The table below lists the bulk modulus, heat capacity at 300 K and Poisson's ratio of 15 crystals of three elements, calculated with PBEsol in Quantum ESPRESSO.

| crystal | bulk modulus (GPa) | isobaric heat capacity at 300 K (J/(K·mol of atoms)) | Poisson's ratio |
|---|---|---|---|
| Ca3PbO (Pm-3m) | 57.24 | 23.61 | 0.175 |
| AlB2P3 (Imm2) | 131.08 | 17.34 | 0.213 |
| NaTaN2 (R-3m) | 143.74 | 19.89 | 0.214 |
| Mg2SeS (P4/mmm) | 70.87 | 23.73 | 0.220 |
| Ti3AlN4 (Pm-3m) | 287.05 | 18.51 | 0.222 |
| ScHf3N4 (Pm-3m) | 278.27 | 19.57 | 0.231 |
| KScO2 (R-3m) | 107.57 | 21.01 | 0.238 |
| Sc2AsP (P4/mmm) | 98.43 | 22.89 | 0.241 |
| Sc4SbP3 (Pm-3m) | 93.44 | 22.96 | 0.245 |
| Hf3TiN4 (P4/mmm) | 285.31 | 19.90 | 0.247 |
| AlCuO2 (R-3m) | 183.50 | 17.82 | 0.303 |
| LiGaSe2 (I-42d) | 38.79 | 22.93 | 0.309 |
| BeCd3Te4 (P-43m) | 45.76 | 23.69 | 0.328 |
| LaYO3 (P-6m2) | 106.51 | 21.38 | 0.343 |
| ZnCdSe2 (P3m1) | 56.35 | 23.97 | 0.344 |

Ti3AlN4 has the highest bulk modulus in the table, 287.05 GPa, and LiGaSe2 the lowest, 38.79 GPa. In most cases, the crystal with the higher heat capacity at 300 K has the lower bulk modulus. An example that does not fit is Mg2SeS, whose heat capacity at 300 K (23.73 J/(K·mol of atoms)) is higher than that of LiGaSe2 (22.93 J/(K·mol of atoms)), although its bulk modulus (70.87 GPa) is higher than that of LiGaSe2 (38.79 GPa). Splitting the table helps here: 4 crystals contain nitrogen, with a mean bulk modulus of 248.59 GPa, while the other crystals average 89.96 GPa.